Calculated defect formation energy and maximum shift of a host atom for cadmium interstitials

Here are the defect formation energy and maximum shift of a host atom for 10 cadmium interstitials. All values were calculated with SevenNet-l3i5, using SevenNet 0.13.0.

```
crystal    crystal structure                             defect  defect formation energy (eV)  max. shift of a host atom (Å)
CdSnAs2                 R-3m  Cd interstitial, cell of 29 atoms                          0.48                           0.56
CdAs2                 I4_122  Cd interstitial, cell of 25 atoms                          0.61                           0.56
HfCdO3                   R32  Cd interstitial, cell of 31 atoms                          2.71                           1.39
Al2CdS4               spinel  Cd interstitial, cell of 29 atoms                          2.75                           1.72
MgZn2CdO4               P3m1  Cd interstitial, cell of 33 atoms                          2.88                           1.06
CaCdF4                  R-3m  Cd interstitial, cell of 25 atoms                          3.10                           2.27
Mg2ZnCdO4                 Pm  Cd interstitial, cell of 33 atoms                          3.15                           1.75
Ti2CdPb               I4/mmm  Cd interstitial, cell of 33 atoms                          3.23                           0.87
ScInCdO4                 R3m  Cd interstitial, cell of 29 atoms                          3.40                           0.24
CdO                rock salt  Cd interstitial, cell of 33 atoms                          5.70                           0.56
```

In this table, the defect formation energy and the maximum shift of a host atom are not related in any clear way. Of all the crystals here, the Cd interstitial in CaCdF4 has the largest maximum shift of a host atom (2.27 Å), while the Cd interstitial in ScInCdO4 has the smallest (0.24 Å). The energies refer to neutral defects, with the pure elements as the source and sink for atoms.